### Data: band gap and volume per atom of crystals that contain nitrogen

The following 13 crystals that contain nitrogen are listed with their band gap and volume per atom, as calculated in the unnamed plane-wave code with HSEsol+SOC.

```
crystal	band gap (eV)	volume per atom (Å³)
Ge5SnN8 (Pm)	3.2	12.7
SiGe4SnN8 (Pm)	3.6	12.4
Si2Ge3SnN8 (Pm)	3.9	12.1
Si3Ge2SnN8 (Pm)	4.2	11.8
Si5SnN8 (Pm)	4.6	11.1
ZrTaN2 (Pmma)	0.0	10.9
HfTiCN (P4mm)	0.0	10.7
TaNbN2 (Pmma)	0.0	10.3
TiNbCN (P4mm)	0.0	10.1
TaMoN2 (Pmma)	0.0	10.0
TiMoCN (P4mm)	0.0	9.6
GaN (rock salt)	2.0	9.1
TiVCN (P4mm)	0.0	8.9
```

Volume per atom: maximum 12.7 Å³ (Ge5SnN8), minimum 8.9 Å³ (TiVCN). Volume per atom and band gap tend to rise together: where volume per atom is larger, band gap is mostly larger. Ge5SnN8 and Si5SnN8 depart from this. The volume per atom of Ge5SnN8 is larger (12.7 Å³ against 11.1 Å³), but its band gap is smaller (3.2 eV against 4.6 eV).